### Films that contain zirconium: calculated mean nearest-neighbour distance, ionisation energy and surface energy

The following table gives the mean nearest-neighbour distance, ionisation energy and surface energy of 10 films that contain zirconium, as calculated with PBE in VASP.

```
crystal         crystal structure    film  mean nearest-neighbour distance (Å)  ionisation energy (eV)  surface energy (J/m²)
ZrHfC2(10-10)                R-3m   3.8 Å                               2.1725                     3.6                    2.7
Zr2SiSnO8(100)              I-4m2  10.2 Å                               1.8575                     6.9                    0.6
ZrHf3O8(010)                 Immm  10.3 Å                               2.0263                     7.0                    1.1
Sr2ZrTiO6(100)               I4/m   8.5 Å                               2.0624                     5.9                    1.0
ZrO2(001)                I4_1/amd   5.4 Å                               2.0839                     5.9                    1.1
MgZrO3(11-20)                 R3c   8.0 Å                               2.0083                     6.6                    1.4
ZrTiO4(001)                  P2_1  10.3 Å                               1.9730                     4.3                    2.1
ZrCoSb(110)          half-Heusler   8.6 Å                               2.5241                     4.0                    1.7
Y2ZrCdO6(001)              P2_1/c  11.5 Å                               2.1193                     5.2                    1.1
ZrHfO4(010)                P2_1/m   3.6 Å                               1.9939                     6.2                    0.8
```

The surface energy and the ionisation energy tended to move in opposite directions: where the surface energy was higher, the ionisation energy was usually lower. A comparison of ZrHf3O8(010) and ZrHfO4(010) gave a contrary result: ZrHf3O8(010) had a higher surface energy (1.1 J/m², against 0.8 J/m² for ZrHfO4(010)), but its ionisation energy was higher (7.0 eV, against 6.2 eV). Another exception involved MgZrO3(11-20) and Sr2ZrTiO6(100). Although MgZrO3(11-20) had the higher surface energy, at 1.4 J/m² against 1.0 J/m² for Sr2ZrTiO6(100), its ionisation energy of 6.6 eV was higher than the 5.9 eV found for Sr2ZrTiO6(100). The surface energy was highest for ZrHfC2(10-10), at 2.7 J/m², and lowest for Zr2SiSnO8(100), at 0.6 J/m².